# Table of effective hole mass and effective electron mass for crystals of space group P-3m1 that contain selenium

This table collects calculated effective hole mass and effective electron mass for 12 crystals of space group P-3m1 that contain selenium. The method throughout is PBEsol, and the program is VASP 6.6.1.

| crystal | hole mass (mₑ) | electron mass (mₑ) |
|---|---|---|
| SrAg2Se2 | 0.2 | 0.070 |
| MgPb2TeSe2 | 0.2 | 0.203 |
| RbAu3Se2 | 0.4 | 0.297 |
| Mg3Se2S | 0.4 | 0.302 |
| LiGaSe2 | 0.4 | 0.306 |
| CsAu3Se2 | 0.4 | 0.327 |
| CaMg2Se3 | 0.4 | 0.386 |
| Sr3SeS2 | 0.5 | 0.388 |
| Ca3SeS2 | 0.5 | 0.390 |
| Ca2MgSe3 | 0.4 | 0.400 |
| Ba3SeS2 | 0.5 | 0.416 |
| RbNaLi2Se4 | 0.9 | 0.535 |

The effective electron mass ranges from 0.070 mₑ for SrAg2Se2 to 0.535 mₑ for RbNaLi2Se4. As a rule, crystals with a larger effective hole mass also have a larger effective electron mass, though the tendency is not strict. Sr3SeS2 and Ca2MgSe3 show an exception. The effective hole mass is larger for Sr3SeS2 (0.5 mₑ, against 0.4 mₑ for Ca2MgSe3), yet the effective electron mass of Sr3SeS2 is smaller: 0.388 mₑ against 0.400 mₑ. The series Ca3SeS2 0.390 mₑ, Sr3SeS2 0.388 mₑ, Ba3SeS2 0.416 mₑ replaces one element by the next member of its group at each step. The effective electron mass does not move the same way throughout.